Band gap and volume per atom of crystals of space group P3m1 that contain carbon

Below are 8 crystals of space group P3m1 that contain carbon. Their band gap and volume per atom come from calculations with PBE in the unnamed plane-wave code.

| crystal | band gap (eV) | volume per atom (Å³) |
|---|---|---|
| Si5C3 | 0.0 | 12.01 |
| SiGe5C6 | 2.1 | 11.92 |
| SiGe3C4 | 2.2 | 11.78 |
| Si4C3 | 0.0 | 11.45 |
| Si5GeC6 | 2.2 | 10.78 |
| SiC | 2.3 | 10.50 |
| SiC2 | 1.5 | 9.01 |
| Si5C19 | 0.0 | 7.89 |

For these crystals, the volume per atom does not follow the band gap in any clear way. The mean band gap is 2.2 eV for the 3 crystals that contain germanium. It is 0.8 eV for the other crystals.